**Calculated ionisation energy, band gap and electron affinity of films that contain tin**

The following table contains the ionisation energy, band gap and electron affinity of 8 films that contain tin. None of the values are measured. They were obtained from calculations with rev-vdW-DF2 in CP2K. Before these calculations, the structures had been relaxed with PBEsol.

```
crystal             crystal structure             film  ionisation energy (eV)  band gap (eV)  electron affinity (eV)
ZnSnSbAs(11-20)                   R3m            8.5 Å                    4.74           0.24                     4.5
Ge4SnTe5(010)                      Cm            4.2 Å                    4.41           0.42                     4.0
GeSn(10-10)                     P-3m1  3.7 Å, H-capped                    4.25           0.42                     3.8
MgSnN2(11-20)                    P3m1            6.8 Å                    5.44           0.50                     4.9
GeSnTe2(010)                       Cm            4.3 Å                    4.44           0.51                     3.9
GeSnSb2Te3Se2(010)                 Cm           11.8 Å                    4.67           0.59                     4.1
SiGe3Sn2(11-20)                  P3m1  8.4 Å, H-capped                    4.69           0.97                     3.7
HfSnS4(110)                      Imma           10.2 Å                    6.39           1.10                     5.3
```

The electron affinity ranges from 3.7 eV for SiGe3Sn2(11-20) to 5.3 eV for HfSnS4(110). As a rule, though not without exceptions, the crystals whose electron affinity is larger are also those whose ionisation energy is higher. A case that does not fit is that of Ge4SnTe5(010) and SiGe3Sn2(11-20). The electron affinity is 4.0 eV for Ge4SnTe5(010) and 3.7 eV for SiGe3Sn2(11-20), and the ionisation energy is 4.41 eV and 4.69 eV, so the crystal with the larger electron affinity here has the lower ionisation energy. If the table is divided into the 5 crystals that contain germanium and the others, the mean electron affinity of the two groups is 3.9 eV and 4.9 eV respectively.